Results for films that contain platinum: density of states near the Fermi level and maximum atomic spin moment

Computed values of the density of states near the Fermi level and maximum atomic spin moment are given for 6 films that contain platinum. We used PBE within FLEUR. Before computing these properties, we relaxed each structure with PBEsol.

```
crystal         crystal structure                     film  DOS within 0.2 eV of the Fermi level (states/eV per atom)  max. spin moment of an atom (μB)
Ni3Pt(111)             Cu3Au type                    6.2 Å                                                      1.770                             0.808
VPt3(111)              Cu3Au type                    8.9 Å                                                      1.152                             1.115
MnPt3(111)             Cu3Au type                    4.5 Å                                                      1.102                             3.967
Al3Co5Pt2(110)                  –  10 Å, Pt at the surface                                                      0.923                             1.423
GdPt3(111)             Cu3Au type                    9.4 Å                                                      0.909                             6.948
Fe3Pt3Ge2(111)                  –   8 Å, Pt at the surface                                                      0.648                             2.303
```

At 1.770 states/eV per atom, Ni3Pt(111) shows the highest density of states near the Fermi level of the set. Fe3Pt3Ge2(111) shows the lowest, with 0.648 states/eV per atom. A larger maximum atomic spin moment usually goes with a lower density of states near the Fermi level in this set. MnPt3(111) and Al3Co5Pt2(110) form an exception. MnPt3(111) leads in maximum atomic spin moment, with 3.967 μB against 1.423 μB. Its density of states near the Fermi level is higher nonetheless, with 1.102 states/eV per atom against 0.923 states/eV per atom.